This table gathers calculated values of volume per atom and density for 8 crystals of space group Amm2. The calculations used PBEsol and were run in Quantum ESPRESSO. The mean atomic mass is set by the formula, not by the calculations.

\begin{tabular}{lrrr}
\hline
crystal & mean atomic mass (u) & volume per atom (Å³) & density (g/cm³) \\
\hline
Al4SbAs2P & 51.3 & 23.7 & 3.6 \\
Zn3HgSe2S2 & 77.3 & 22.2 & 5.8 \\
Na4Au2SeC & 72.1 & 20.2 & 5.9 \\
Cu2BrCl & 60.6 & 17.0 & 5.9 \\
CoPd3Ge2 & 87.2 & 14.4 & 10.1 \\
WMoO5 & 51.4 & 13.1 & 6.5 \\
NiIrSi & 93.0 & 12.6 & 12.3 \\
Mo3B2C & 53.6 & 10.8 & 8.3 \\
\hline
\end{tabular}

The volume per atom and the density broadly move in opposite directions: where the volume per atom is larger, the density is mostly lower. The trend does not hold for CoPd3Ge2 and WMoO5. Although CoPd3Ge2 has the larger volume per atom (14.4 Å³ versus 13.1 Å³), its density of 10.1 g/cm³ is higher than the 6.5 g/cm³ of WMoO5. CoPd3Ge2 takes up more room per atom than WMoO5, yet it is denser. The reason is the mean atomic mass, 87.2 u for CoPd3Ge2 against 51.4 u for WMoO5.